The band gap, volume per atom and density of 6 crystals of space group Amm2 were computed in CP2K at the revPBE+D3(BJ) level and are listed here. The mean atomic mass comes from the chemical formula, not from the calculations.

| crystal | band gap (eV) | mean atomic mass (u) | volume per atom (Å³) | density (g/cm³) |
|---|---|---|---|---|
| RbBC7 | 0.4 | 20 | 14.0 | 2.4 |
| CsBC7 | 0.4 | 25 | 14.9 | 2.8 |
| GaIn3P4 | 0.7 | 67 | 24.0 | 4.7 |
| Ga3AlAs4 | 0.8 | 67 | 22.6 | 4.9 |
| Ag5PS4I2 | 1.0 | 79 | 23.0 | 5.7 |
| In5Cu3Sn3Sb | 0.0 | 104 | 23.3 | 7.4 |

In most pairs, the crystal with the higher mean atomic mass also has the higher density. Mean atomic mass in u, divided by volume per atom in Å³ and multiplied by 1.6605, gives the density in g/cm³. The highest density in the table belongs to In5Cu3Sn3Sb, at 7.4 g/cm³, and the lowest to RbBC7, at 2.4 g/cm³.